Computed density of states near the Fermi level and surface energy for a set of films with (010) faces that contain germanium

For 10 films with (010) faces that contain germanium, the density of states near the Fermi level and surface energy were calculated with r2SCAN using VASP, and the results are collected in the table below.

\begin{tabular}{lrrrr}
\hline
crystal & crystal structure & film & DOS within 0.2 eV of the Fermi level (states/eV per atom) & surface energy (J/m²) \\
\hline
Cu2GeTe3(010) & Imm2 & 18.8 Å & 0.157 & 0.3 \\
CoNiSiGe(010) & Pmc2\_1 & 5.8 Å & 0.434 & 2.2 \\
ScZrGa2Ge2(010) & Amm2 & 7.7 Å & 0.472 & 1.2 \\
W2MoSi5Ge(010) & Cm & 4.6 Å & 0.509 & 2.2 \\
PtIrSiGe(010) & Pmn2\_1 & 11.0 Å & 0.528 & 2.1 \\
TiPtGe2(010) & Pmc2\_1 & 6.4 Å & 0.545 & 1.4 \\
MoSiGe(010) & Fdd2 & 11.0 Å & 0.558 & 1.5 \\
Mo2Si3Ge(010) & Amm2 & 4.6 Å & 0.597 & 2.1 \\
W2MoSi4Ge2(010) & C2/m & 6.9 Å & 0.659 & 2.2 \\
NiGe(010) & Pnma & 3.5 Å & 0.740 & 1.3 \\
\hline
\end{tabular}

For the 6 entries that contain silicon, the mean surface energy comes to 2.1 J/m². For all other entries it is 1.1 J/m². No clear trend links the density of states near the Fermi level to the surface energy across this set.